This page collects calculated values of change in volume per atom and substitution energy for 8 point defects in crystals that contain silver. All calculations were carried out in MACE with MACE-MPA-0.

| crystal | crystal structure | defect | change in volume (%) | substitution energy (eV) |
|---|---|---|---|---|
| Cs2AlAgCl6 | Fm-3m | Ge-doped, cell of 40 atoms | 2.81 | 2.47 |
| InAgS2 | I-42d | Pb-doped, cell of 32 atoms | 2.75 | 0.24 |
| AlAgO2 | R-3m | S-doped, cell of 52 atoms | 2.07 | 3.59 |
| TiCdAg2O4 | P-3m1 | Ga-doped, cell of 32 atoms | 0.03 | 2.77 |
| GaAgTe2 | I-42d | Al-doped, cell of 32 atoms | -0.03 | -0.30 |
| AlAg | P3m1 | Au-doped, cell of 32 atoms | -0.04 | -0.17 |
| TaAlNiAg | F-43m | Co-doped, cell of 32 atoms | -0.17 | 0.13 |
| GaAgSe2 | I-42d | Zn-doped, cell of 32 atoms | -0.91 | -0.48 |

Among the crystals listed, Ge-doped Cs2AlAgCl6 has the largest change in volume per atom, at 2.81 %, while Zn-doped GaAgSe2 has the smallest, at -0.91 %. Taken as a whole, the entries with a larger change in volume per atom also show a higher substitution energy in most cases. One departure concerns Ge-doped Cs2AlAgCl6 and S-doped AlAgO2. The change in volume per atom is 2.81 % for Ge-doped Cs2AlAgCl6 and 2.07 % for S-doped AlAgO2, while the substitution energy is 2.47 eV and 3.59 eV respectively, so the substitution energy of Ge-doped Cs2AlAgCl6 is lower despite the larger change in volume per atom. A second departure is seen for Pb-doped InAgS2 relative to Ga-doped TiCdAg2O4: the change in volume per atom of Pb-doped InAgS2 is larger, 2.75 % versus 0.03 %, whereas its substitution energy is lower, 0.24 eV versus 2.77 eV. All defects considered here are neutral. Their energies are given for atoms exchanged with the pure elements.